Calculated volume per atom and effective hole mass across crystals that contain zinc

We compute the volume per atom and effective hole mass of 16 crystals that contain zinc with r2SCAN, using VASP, and collect the results in the table.

```
crystal,structure,volume per atom (Å³),hole mass (mₑ)
Zn2HgS3,P3m1,21.6,0.45
Zn2Al3InO8,R-3m,10.2,1.77
Zn3SeS2,P3m1,20.6,0.41
Zn4CdO5,I-4m2,12.7,0.41
Zn2Cd4Te5Se,Pmm2,31.8,0.22
Zn6Te4SeS,C222,25.9,0.25
MgZnCdO3,Cm,13.2,0.74
ZnCdTe2,P3m1,31.9,0.26
Zn4AlGaAg2Se8,Amm2,23.7,0.35
Zn4Te3Se,I-42m,27.0,0.24
Zn3HgTe3Se,Cm,28.7,0.22
Mg3Zn2BeCd2S8,Cmm2,21.3,0.61
MgZn5Al4N8,C2,12.6,1.34
Zn3HgS4,P6_3mc,21.0,0.41
ZnCl2,Pna2_1,25.2,1.40
Mg2ZnCd2Te5,R3m,33.3,0.32
```

The volume per atom ranges from 10.2 Å³ for Zn2Al3InO8 to 33.3 Å³ for Mg2ZnCd2Te5. A larger effective hole mass tends to go with a smaller volume per atom in this set. One exception involves ZnCl2 and Zn4CdO5. The effective hole mass of ZnCl2 is larger (1.40 mₑ against 0.41 mₑ), but its volume per atom is larger (25.2 Å³ against 12.7 Å³).